# Crystals of space group P-4m2 and their density and maximum zone-centre phonon frequency without LO shift

Calculations with SevenNet-l3i5 in SevenNet 0.13.0 provided the density and maximum zone-centre phonon frequency without LO shift for the 15 crystals of space group P-4m2 in the following table. The mean atomic mass is not a result of the calculations but follows directly from the formula.

```
crystal        density (g/cm³)  max. phonon at Γ, no LO shift (cm⁻¹)  mean atomic mass (u)
Li4Ti2SiPbO10              4.1                                 854.7                    29
ZrHf2SnO8                  8.3                                 663.6                    58
Hf3NbO8                    9.3                                 657.5                    63
HfVO4                      7.6                                 643.5                    49
ScGaN2                     4.5                                 614.3                    36
GaInN2                     6.4                                 595.5                    53
ZrHfNb2O8                  7.1                                 594.5                    49
BiSbO4                     8.5                                 570.2                    66
GePb2C                     8.0                                 429.6                   125
MgZnS2                     2.9                                 339.2                    38
GaInP2                     4.3                                 334.7                    62
ZrTi3Se8                   5.0                                 250.2                    72
NbCo3Cu3Ru                 9.4                                 240.8                    70
MgCdTe2                    4.6                                 227.6                    98
GaInAs2                    5.2                                 218.0                    84
```

Where the maximum zone-centre phonon frequency without LO shift is higher, the mean atomic mass is in most cases lower. Compared with MgZnS2, Hf3NbO8 has the higher maximum zone-centre phonon frequency without LO shift (657.5 cm⁻¹ against 339.2 cm⁻¹), but its mean atomic mass, 63 u, is higher than the 38 u of MgZnS2. GePb2C and NbCo3Cu3Ru also depart from the tendency. The maximum zone-centre phonon frequency without LO shift of GePb2C is higher (429.6 cm⁻¹ versus 240.8 cm⁻¹), but its mean atomic mass of 125 u is higher than the 70 u of NbCo3Cu3Ru. For GaInN2 595.5 cm⁻¹, GaInP2 334.7 cm⁻¹, GaInAs2 218.0 cm⁻¹, which differ only in one element taken down a group, the maximum zone-centre phonon frequency without LO shift drops at each step. Calculations of this kind do not show whether all of these crystals can be made. Some of them exist only on paper.